Crystals that contain tungsten, with calculated density of states near the Fermi level and Fermi velocity

For 10 crystals that contain tungsten, the density of states near the Fermi level and Fermi velocity were calculated with revPBE in Elk 10.4.9 and collected in the table below. Before these calculations, all structures had been relaxed using PBEsol. The mean atomic mass listed for each crystal followed from its formula and was not computed.

| crystal | structure | mean atomic mass (u) | DOS within 0.2 eV of the Fermi level (states/eV per atom) | mean Fermi velocity (×10⁵ m/s) |
|---|---|---|---|---|
| WN | WC type | 98.9 | 0.50 | 7.2 |
| TiW | CsCl type | 115.9 | 1.62 | 4.6 |
| HfWC | P3m1 | 124.8 | 0.32 | 2.3 |
| ZrWC2 | P-6m2 | 74.8 | 0.63 | 3.1 |
| ZrWC | P3m1 | 95.7 | 0.51 | 2.1 |
| WP | WC type | 107.4 | 0.38 | 6.9 |
| TiWC | P3m1 | 81.2 | 0.32 | 2.2 |
| NbWC | P3m1 | 96.3 | 0.36 | 6.3 |
| AgW | Cmmm | 145.9 | 0.66 | 5.8 |
| TaWC | P3m1 | 125.6 | 0.33 | 6.7 |

Down the group, the density of states near the Fermi level did not change in one direction throughout: TiWC 0.32 states/eV per atom, ZrWC 0.51 states/eV per atom, HfWC 0.32 states/eV per atom. In these data, the Fermi velocity did not follow the density of states near the Fermi level in any recognisable way. A mean density of states near the Fermi level of 0.41 states/eV per atom was found for the 6 crystals that contain carbon, compared with 0.79 states/eV per atom for the remainder.